The band gaps of 11 crystals that contain mercury were obtained from PBEsol calculations performed with GPAW with local orbitals and are collected in the table. Prior to these calculations, the structures were relaxed with r2SCAN. Unlike the other quantities, the mean atomic mass follows from the composition alone and was not obtained from the calculations. Band gaps obtained with PBEsol usually fall below the measured values.

```
crystal              mean atomic mass (u)  band gap (eV)
Cd2Hg2Te2SeS (Pmm2)                124.03          0.000
CaHgF4 (P4/nmm)                     52.78          1.958
In2HgTe4 (I-4)                     134.38          0.540
HgF2 (fluorite)                     79.53          0.748
CaHgF4 (P4/mmm)                     52.78          2.342
MgHgSe2 (R3m)                       95.71          0.181
HgS (P6_3mc)                       116.33          0.000
Tl2HgTe4 (I-4)                     159.96          0.000
HgPbS2 (P3m1)                      117.98          0.664
TiCu2HgS4 (I-42m)                   62.97          0.273
HgCdTe2 (P3m1)                     142.05          0.000
```

The band gap and the mean atomic mass are found to change in opposite directions in most cases. Not every pair fits. For In2HgTe4 the band gap is 0.540 eV and the mean atomic mass is 134.38 u. For HgS they are 0.000 eV and 116.33 u. The mean atomic mass of In2HgTe4 is higher, although its band gap is larger. A mean band gap of 1.683 eV is obtained for the 3 crystals that contain fluorine, compared with 0.207 eV for the rest.